With PBE+D3(BJ) in CP2K 2026.2, the electron affinity and ionisation energy were calculated for 9 films that contain germanium. The table collects the results. For the crystal structures, a prior relaxation with PBEsol was used.

| crystal | crystal structure | film | electron affinity (eV) | ionisation energy (eV) |
|---|---|---|---|---|
| Ge5Sn(010) | Imm2 | 12.4 Å, H-capped | 3.9 | 4.176 |
| Si2GeC(100) | Pmn2_1 | 6.6 Å | 4.3 | 4.828 |
| Si2GeSnC2(11-20) | P3m1 | 5.2 Å | 4.5 | 4.580 |
| Ge2SnO6(001) | C2/c | 10.6 Å | 6.1 | 7.254 |
| Na3AlGeSe(010) | Ima2 | 13.8 Å | 2.2 | 2.678 |
| Si3GeC2(010) | Cc | 10.1 Å | 4.8 | 4.900 |
| GeSnO4(001) | P-42_1m | 12.2 Å | 5.8 | 5.770 |
| Ge2Sn(100) | C2/m | 12.6 Å, H-capped | 4.1 | 4.378 |
| GeSn(0001) | R-3m | 14.1 Å, H-capped | 4.5 | 4.553 |

At the top end of the ionisation energy range stands Ge2SnO6(001) with 7.254 eV. The bottom end is Na3AlGeSe(010) with 2.678 eV. Sorting by electron affinity brings out a trend: the ionisation energy is mostly higher where the electron affinity is larger, even if not in every case. For GeSn(0001) and Si2GeC(100) the tendency is reversed: electron affinity 4.5 eV against 4.3 eV, ionisation energy 4.553 eV against 4.828 eV, so GeSn(0001) has the larger electron affinity but the lower ionisation energy.